Here we collect calculated Poisson's ratio and elastic constant C44 for 17 crystals that contain strontium. The calculations used PBEsol and were run in Quantum ESPRESSO 7.5.

```
crystal           structure  Poisson's ratio  C44 (GPa)
SrGe2PbO6             Fm-3m             0.23        145
SrZn5                P6/mmm             0.26         50
SrRu2P2              I4/mmm             0.24         43
SrSi2                  R-3m             0.21         42
Sr3SnO                Pm-3m             0.18         41
Sr2CaSe3              P-3m1             0.23         39
SrPH                    R3m             0.25         33
SrCa2Te3              P-3m1             0.24         32
SrHfSe3    cubic perovskite             0.30         22
SrIF               P6_3/mmc             0.27         21
CsSr2AsI2             P-6m2             0.26         15
Sr2Si          antifluorite             0.25         14
Sr3BiAs               Pm-3m             0.22         13
Sr3Ga                 Fm-3m             0.35         12
BaSrGe         half-Heusler             0.30          8
SrI2               fluorite             0.35          4
SrZnO2                 R-3m             0.40          4
```

The Poisson's ratio is highest for SrZnO2 (0.40) and lowest for Sr3SnO (0.18). Crystals with a higher Poisson's ratio mostly have a lower elastic constant C44, though this is a tendency and not a strict rule. SrZn5 and Sr3BiAs go against this trend. SrZn5 has the higher Poisson's ratio of the two (0.26 against 0.22), yet its elastic constant C44 (50 GPa) is higher than that of Sr3BiAs (13 GPa).